This table covers 20 crystals of space group P3m1. Their density, formation energy and minimum direct gap were obtained from calculations with r2SCAN+D3(BJ) in VASP 6.6.1.

| crystal | density (g/cm³) | formation energy (eV/atom) | minimum direct gap (eV) |
|---|---|---|---|
| TiSn2Se2S4 | 4.633 | −0.820 | 0.5 |
| Ga4Te3Se | 5.318 | −0.459 | 0.7 |
| Ga7InSe7S | 4.987 | −0.678 | 1.3 |
| Si2PbC3 | 6.492 | 0.475 | 1.2 |
| W3MoTe4S4 | 8.395 | −0.508 | 1.3 |
| Ti2Sn2SeS7 | 4.097 | −1.018 | 0.3 |
| GePbP2 | 5.224 | 0.081 | 0.6 |
| W2Mo2Se7S | 7.856 | −0.724 | 1.3 |
| Sn3SeS5 | 4.680 | −0.568 | 1.7 |
| ZrSnS4 | 4.075 | −1.222 | 2.0 |
| PbI2 | 5.939 | −0.997 | 2.7 |
| PtSnSe4 | 7.237 | −0.430 | 1.3 |
| SnPbS4 | 5.306 | −0.355 | 1.0 |
| Pt4SeS7 | 7.958 | −0.498 | 0.9 |
| In4Te2SeS | 5.398 | −0.542 | 0.4 |
| Ga3InSe3S | 4.944 | −0.675 | 1.1 |
| Sn4TeS7 | 4.754 | −0.490 | 1.1 |
| ZrHfSnSe6 | 6.198 | −1.192 | 1.3 |
| Hf4SeS7 | 6.178 | −1.849 | 1.7 |
| SbTeI | 5.714 | −0.384 | 1.1 |

In these crystals, the formation energy and the density do not appear to be related in any clear way.